Listing of band gap, electron affinity and ionisation energy for films that contain oxygen

The table lists band gap, electron affinity and ionisation energy for 13 films that contain oxygen, calculated with LDA in GPAW. The geometries are those relaxed beforehand with PBEsol.

```
crystal,crystal structure,film,band gap (eV),electron affinity (eV),ionisation energy (eV)
SnO2(110),rutile,16.8 Å,0.5,7.05,7.583
GeSnO4(010),Cmmm,6.6 Å,1.3,6.72,8.005
GeO2(0001),P3_121,5.7 Å,2.1,6.37,8.439
CdO(11-20),wurtzite,7.3 Å,0.7,5.65,6.320
GaInO3(100),C2/m,6.4 Å,1.9,5.23,7.134
TiO2(100),C2/m,11.7 Å,2.8,5.06,7.844
Cu2O(111),Pn-3m,12.2 Å,0.5,4.24,4.772
ZrO2(001),P2_1/c,10.4 Å,3.3,4.07,7.368
ZnBeO2(110),I-42d,7.5 Å,2.7,3.97,6.657
TaAgO3(11-20),R-3c,5.5 Å,2.1,3.84,5.920
Y2O3(0001),P-3m1,5.8 Å,3.9,2.87,6.724
HfO2(100),P4_2/nmc,3.6 Å,3.8,2.65,6.429
Al2O3(0001),R-3c,8.7 Å,4.9,2.13,7.067
```

As a rule, where the electron affinity is larger, the band gap is smaller. Compare GeO2(0001) with Cu2O(111): the electron affinity of GeO2(0001) is larger at 6.37 eV (against 4.24 eV), but its band gap of 2.1 eV is larger than the 0.5 eV of Cu2O(111).